### Grüneisen parameter, density and band gap of crystals that contain oxygen

This brief collects calculated values of Grüneisen parameter, density and band gap for 8 crystals that contain oxygen. All calculations were done with PBEsol in VASP.

| crystal | structure | Grüneisen parameter at 300 K | density (g/cm³) | band gap (eV) |
|---|---|---|---|---|
| TaO | Pm-3m | 1.53 | 13.30 | 0.0 |
| Zr2CO | R-3m | 1.66 | 7.07 | 0.0 |
| Ba2CaWO6 | I4/m | 1.66 | 6.76 | 2.9 |
| YOF | R-3m | 1.88 | 5.32 | 4.9 |
| NbAlO4 | P2/c | 0.90 | 5.08 | 3.2 |
| Zn2SO | P-4m2 | 0.80 | 4.89 | 0.5 |
| VInO4 | Cmcm | 0.48 | 4.68 | 3.1 |
| GeO2 | Cc | 0.27 | 3.56 | 3.5 |

The Grüneisen parameter ranges from 0.27 for GeO2 to 1.88 for YOF. In most cases, a crystal whose density is higher also has a larger Grüneisen parameter. One exception is TaO. Its density of 13.30 g/cm³ is higher than the 5.32 g/cm³ of YOF, but its Grüneisen parameter, 1.53, is smaller than that of YOF, 1.88.

The band gaps here come from PBEsol, which usually underestimates them compared with measurement.